For 10 crystals of space group P-3m1, we calculated density and volume per atom with PBE, using the unnamed code. The results are given in the following table. The mean atomic mass requires no calculation of the crystal. It is obtained from the formula alone.

| crystal | density (g/cm³) | volume per atom (Å³) | mean atomic mass (u) |
|---|---|---|---|
| LiH | 0.8 | 8.11 | 4.0 |
| Al3P2 | 2.7 | 17.48 | 28.6 |
| Na5ZrO2 | 2.1 | 23.35 | 29.8 |
| Sr2AlO | 3.5 | 25.63 | 54.6 |
| InBSe2 | 6.0 | 19.70 | 70.9 |
| Sn3Cl2 | 3.8 | 37.81 | 85.4 |
| Ru3Mo2 | 11.3 | 14.61 | 99.0 |
| Ta2As3 | 10.1 | 19.35 | 117.3 |
| Ta5F2 | 13.0 | 17.17 | 134.7 |
| W | 18.5 | 16.50 | 183.8 |

Among these crystals, Sn3Cl2 has the largest volume per atom (37.81 Å³), while LiH has the smallest (8.11 Å³). In this table, the density and the volume per atom show no clear relation to each other. The relation used here is simple. Density is mean atomic mass in u divided by volume per atom in Å³, and the factor 1.6605 converts this to g/cm³.